Listed below are 8 crystals of space group F-43m together with their longitudinal speed of sound, elastic constant C44 and shear modulus. These values were obtained from calculations with SevenNet-0+D3(BJ) performed in SevenNet.

```
crystal	longitudinal speed of sound (km/s)	C44 (GPa)	shear modulus (GPa)
MgZnAl4O8	8.74	124.2	90.2
SiGe5N8	8.54	189.4	139.8
Mg4SiSnO8	7.78	89.7	76.5
MgZnGa4O8	6.82	95.8	65.7
MgGa4CdO8	6.51	84.0	55.9
Hf5SiN8	5.93	86.4	93.2
Li6PIO5	5.76	30.8	31.3
MgZnIn4O8	5.74	57.9	48.4
```

Of the crystals in the table, SiGe5N8 had the highest shear modulus, at 139.8 GPa, and Li6PIO5 the lowest, at 31.3 GPa. In most cases, a higher elastic constant C44 was accompanied by a higher shear modulus. An exception to this tendency was MgZnGa4O8: its elastic constant C44 was higher than that of Hf5SiN8 (95.8 GPa against 86.4 GPa), yet its shear modulus was lower (65.7 GPa against 93.2 GPa). A mean shear modulus of 103.2 GPa was found for the 3 crystals that contain silicon, and one of 58.3 GPa for the rest. For the series MgZnAl4O8 90.2 GPa, MgZnGa4O8 65.7 GPa, MgZnIn4O8 48.4 GPa, which differed only in one element taken from successive periods of the same group, the shear modulus decreased each time.